**Crystals of space group C2/m that contain cobalt and their net spin moment per atom, mean nearest-neighbour distance and Fermi velocity**

The following table gathers calculated net spin moment per atom, mean nearest-neighbour distance and Fermi velocity for 9 crystals of space group C2/m that contain cobalt. The calculations were performed in VASP at the PBEsol level.

```
crystal  net moment per atom (μB)  mean nearest-neighbour distance (Å)  mean Fermi velocity (×10⁵ m/s)
Al2CoRh                     0.156                                2.493                           3.677
CoCu                        0.768                                2.409                           3.017
FeCo3                       1.803                                2.441                           3.003
Co2NiPt                     1.092                                2.483                           2.956
MnCoPd2                     1.521                                2.624                           2.947
FeCo2Pd                     1.639                                2.495                           2.745
CoNi3                       0.884                                2.439                           2.615
MnCoNi2                     1.330                                2.434                           2.402
Co2CuRu                     0.627                                2.505                           2.116
```

The net spin moment per atom ranges from 0.156 μB for Al2CoRh to 1.803 μB for FeCo3. The Fermi velocity does not appear to follow the net spin moment per atom in any consistent way here.